Elastic constant C44, transverse speed of sound, Poisson's ratio and minimum optical phonon frequency for a set of crystals that contain selenium

For 14 crystals that contain selenium, the table gives the elastic constant C44, transverse speed of sound, Poisson's ratio and minimum optical phonon frequency. These are calculated values, obtained with r2SCAN in the unnamed code.

```
crystal             C44 (GPa)  transverse speed of sound (km/s)  Poisson's ratio  min. optical phonon at Γ (cm⁻¹)
Hg3TeSeS (P3m1)          11.5                               1.3           0.3694                             14.6
Cd4TeSe3 (P3m1)          12.3                               1.6           0.3626                             24.7
In4Se3S3 (R32)           17.8                               2.0           0.3608                             53.6
Cd3TeSeS (P3m1)          12.7                               1.7           0.3593                             20.3
Cd2TeSe (R3m)            12.4                               1.6           0.3539                             30.8
MgHgTeSe (P3m1)          11.9                               1.6           0.3470                             32.6
Mg3TeSeS (P3m1)          13.5                               2.3           0.3419                             26.7
AlGaIn2Se6 (P-6m2)       33.8                               2.1           0.3402                           -115.8
LiScCo4Se8 (F-43m)       37.4                               2.3           0.3323                             91.2
InCuSe2 (I-42d)          33.1                               2.0           0.3312                             57.6
Mg2Zn2SeS3 (P3m1)        21.4                               2.8           0.3257                             46.7
Zn3TeSeS (P3m1)          24.6                               2.4           0.2957                             31.6
ZnIn2Se4 (I-4)           26.2                               1.9           0.2679                             67.5
ZrSe (NiAs type)        133.6                               3.2           0.2574                            161.8
```

- The elastic constant C44 spans a range from 11.5 GPa for Hg3TeSeS up to 133.6 GPa for ZrSe, which mark the lowest and highest values in the set.
- There is a general tendency for a higher elastic constant C44 to go with a lower Poisson's ratio. Do not expect it to hold for every pair.
- Compare In4Se3S3 with MgHgTeSe. The elastic constant C44 is 17.8 GPa for In4Se3S3 and 11.9 GPa for MgHgTeSe, so In4Se3S3 has the higher elastic constant C44. Even so, its Poisson's ratio is higher: 0.3608 against 0.3470.

A word on the phonon frequencies listed here: any negative number marks an imaginary frequency, which tells us the structure is unstable in this form.